The change in volume per atom and distance to the site's neighbours of 17 point defects in crystals that contain zinc were calculated with MACE-MPA-0 in MACE 0.3.16, and the results are collected in the following table.

| crystal | crystal structure | defect | change in volume (%) | mean distance to neighbours (Å) |
|---|---|---|---|---|
| MgZnO2 | P3m1 | 8.33% N, +0.8% biaxial strain in the (0001) plane | 0.14 | 2.0028 |
| MgZn2O3 | P3m1 | 8.33% Fe | 0.46 | 2.0339 |
| MgZn3O4 | P3m1 | Fe-doped, cell of 32 atoms | 0.47 | 2.0391 |
| Mg5ZnO6 | Amm2 | 5% Li | −0.42 | 2.1254 |
| ZnF2 | rutile | 25% Ag, +1.6% biaxial strain in the (001) plane | 4.58 | 2.2368 |
| Mg4ZnO5 | Immm | F-doped, cell of 50 atoms | 1.23 | 2.2755 |
| ZnS | R3m | 5.56% Cu | −0.11 | 2.3206 |
| ZnGeO3 | R3c | Se-doped, cell of 40 atoms | 6.14 | 2.3415 |
| InGaZnO4 | R3m | P-doped, cell of 28 atoms | 4.35 | 2.3434 |
| ZnCdSeS | Pmm2 | Cu-doped, +0.75% biaxial strain in the (100) plane, cell of 32 atoms | −0.11 | 2.3919 |
| ZnSe | wurtzite | 5.56% Al, +2% biaxial strain in the (0001) plane | −0.37 | 2.4565 |
| ZnNi3 | Cu3Au type | 12.5% Cu | −0.42 | 2.5149 |
| ZnAg2SiS4 | Pc | Hg-doped, cell of 32 atoms | 1.89 | 2.5795 |
| ZnGa2SiAs4 | I-42m | Cd-doped, cell of 40 atoms | 1.36 | 2.6332 |
| ZnCdTe2 | R3m | Ga-doped, cell of 28 atoms | −1.37 | 2.7016 |
| Mg2Zn2HgTe5 | R3m | Ag-doped, cell of 30 atoms | 0.39 | 2.7841 |
| HgZnTe2 | P-4m2 | 25% Bi | 0.79 | 2.8110 |

Of all the crystals in the table, Se-doped ZnGeO3 has the largest change in volume per atom, 6.14 %, and Ga-doped ZnCdTe2 the smallest, −1.37 %. The distance to the site's neighbours does not follow the change in volume per atom in any obvious way here.